**Table of net spin moment per atom and surface energy for films with (001) faces**

This table gives net spin moment per atom and surface energy for 8 films with (001) faces. The values are not measured. They were calculated with PBEsol, using Quantum ESPRESSO 7.5.

| crystal | crystal structure | film | net moment per atom (μB) | surface energy (J/m²) |
|---|---|---|---|---|
| Fe(001) | bcc | 7.2 Å | 2.63 | 2.93 |
| MnFe2(001) | Fmmm | 11.9 Å | 1.76 | 2.93 |
| Co(001) | fcc | 19.3 Å | 1.67 | 2.97 |
| Co2Rh(001) | Immm | 7.7 Å | 1.42 | 2.63 |
| MnP(001) | Pnma | 11.6 Å | 0.79 | 2.45 |
| Ni(001) | fcc | 3.5 Å | 0.69 | 2.59 |
| YCrO3(001) | Pnma | 10.4 Å | 0.60 | 1.65 |
| NiPd(001) | C2/m | 8.6 Å | 0.54 | 2.09 |

The surface energy is highest for Co(001), at 2.97 J/m², and lowest for YCrO3(001), at 1.65 J/m². Crystals with a larger net spin moment per atom mostly have a higher surface energy as well. This is a tendency, not a strict rule. The tendency does not hold for Fe(001) and Co(001). For Fe(001), the net spin moment per atom is 2.63 μB and the surface energy is 2.93 J/m². For Co(001), they are 1.67 μB and 2.97 J/m². So Fe(001) has the larger net spin moment per atom but the lower surface energy.